For 12 point defects in crystals that contain tantalum, we calculated the density of states near the Fermi level and defect formation energy with PBE, using SIESTA. The results are collected in the table below.

\begin{tabular}{lrrrr}
\hline
crystal & crystal structure & defect & DOS within 0.4 eV of the Fermi level (states/eV per atom) & defect formation energy (eV) \\
\hline
TaSiC2 & P3m1 & C vacancy (next to 4 Ta), cell of 31 atoms & 0.259 & 0.731 \\
TaRuN & P4/nmm & N vacancy, cell of 23 atoms & 0.675 & 1.861 \\
TaNb2WC2 & P3m1 & Ta vacancy, cell of 23 atoms & 0.443 & 4.968 \\
ZrTaC2 & P4/mmm & Zr-on-Ta antisite, cell of 32 atoms & 0.252 & -0.657 \\
TaNbN & P31m & H interstitial, cell of 28 atoms & 0.416 & -0.060 \\
TaSi2 & P6\_222 & Ta vacancy, cell of 26 atoms & 0.296 & 2.013 \\
TiTaSi2 & R-3m & Si vacancy, cell of 27 atoms & 0.499 & 1.454 \\
Ba2TaFeO6 & P4/mmm & Ba vacancy, cell of 29 atoms & 0.137 & 6.913 \\
TaNb2C3 & P-3m1 & Nb-on-Ta antisite, cell of 24 atoms & 0.350 & 0.106 \\
TaMoN & P4/nmm & Mo vacancy, cell of 23 atoms & 0.403 & 3.166 \\
ZrTa2C3 & P-3m1 & Ta-on-Zr antisite, cell of 24 atoms & 0.313 & 0.773 \\
TaNbC & P3m1 & C vacancy, cell of 26 atoms & 0.503 & 2.998 \\
\hline
\end{tabular}

No systematic connection between the density of states near the Fermi level and the defect formation energy is apparent in these results. The highest defect formation energy in the table belongs to the Ba vacancy in Ba2TaFeO6 (6.913 eV), and the lowest to the Zr-on-Ta antisite in ZrTaC2 (-0.657 eV). The energies of the defects, which are neutral, are calculated for exchange of atoms with the pure elements.